Formation energy, mean nearest-neighbour distance and density of crystals of space group Ama2

We calculate the formation energy, mean nearest-neighbour distance and density of 14 crystals of space group Ama2. We use PBE and run the calculations in GPAW. The table below shows the results. The column of mean atomic mass needs no calculation. The formula determines it.

```
crystal,formation energy (eV/atom),mean nearest-neighbour distance (Å),mean atomic mass (u),density (g/cm³)
ZnGa2S4,-0.722,2.3089,47.6,3.61
LiGaSe2,-0.866,2.4213,58.7,4.04
AlGaAg2S4,-0.547,2.3274,55.1,4.11
ScAl2InN4,-0.974,1.9610,33.7,4.37
GaCuSeS,-0.489,2.3566,61.1,4.79
SnPb2S4,-0.448,2.5642,94.5,5.68
NbV2Al,-0.129,2.5193,55.4,6.06
SnPb2Se4,-0.432,2.7054,121.3,6.51
SnPb2Te4,-0.233,2.9191,149.1,6.66
NbV2Zn,0.053,2.5024,65.0,7.27
NbV2Ga,-0.145,2.5137,66.1,7.30
NbV2In,0.098,2.6236,77.4,7.70
TaNbC2,-0.228,2.2700,74.5,10.67
Cu2AuSn,-0.010,2.6579,110.7,11.04
```

At the top of the mean nearest-neighbour distance scale stands SnPb2Te4, with 2.9191 Å. At the bottom stands ScAl2InN4, with 1.9610 Å. As a rule, a larger mean nearest-neighbour distance comes with a higher mean atomic mass. The rule is a tendency, not a law.

An exception is NbV2Al against TaNbC2. Its mean nearest-neighbour distance is larger (2.5193 Å against 2.2700 Å), yet its mean atomic mass is lower (55.4 u against 74.5 u). Replace one element by the next one down its group: SnPb2S4 2.5642 Å, SnPb2Se4 2.7054 Å, SnPb2Te4 2.9191 Å. The mean nearest-neighbour distance increases at each step.